### Results for crystals that contain sulfur: Young's modulus and density

For 17 crystals that contain sulfur, the Young's modulus and density were calculated with PET-OMAD-S in UPET. The results follow.

```
crystal	structure	Young's modulus (GPa)	density (g/cm³)
Hg6TeSe3S2	C2	36	7.933
HfS2	P2_1/c	107	6.928
CaPb3S4	Pm-3m	72	6.553
Cd4TeS3	R-3m	78	6.535
ZnHgS2	P6_3mc	62	6.204
HfW2SnS8	C2/m	63	6.147
MgHg2S3	Pmn2_1	42	5.941
Na4Ag4TeSe2S	I4mm	41	5.373
NaTlSb2S4	C2/m	49	5.208
Zn2Cd2TeS3	P3m1	50	5.030
ZnCd3SeS3	Cm	51	4.981
Zn5TeSeS3	C222_1	78	4.880
Zn3CdS4	Cm	74	4.415
MgZn2CdS4	Pm	62	3.846
AlGaCdS4	I-4	59	3.620
LiGaS2	I-42d	56	2.969
NaAlS2	I-42d	37	2.122
```

At the two ends of the range in Young's modulus stand HfS2, with 107 GPa, and Hg6TeSe3S2, with 36 GPa. The density and the Young's modulus show no evident connection here. For the 3 entries that contain sodium, the mean Young's modulus comes to 42 GPa. For the rest it is 64 GPa.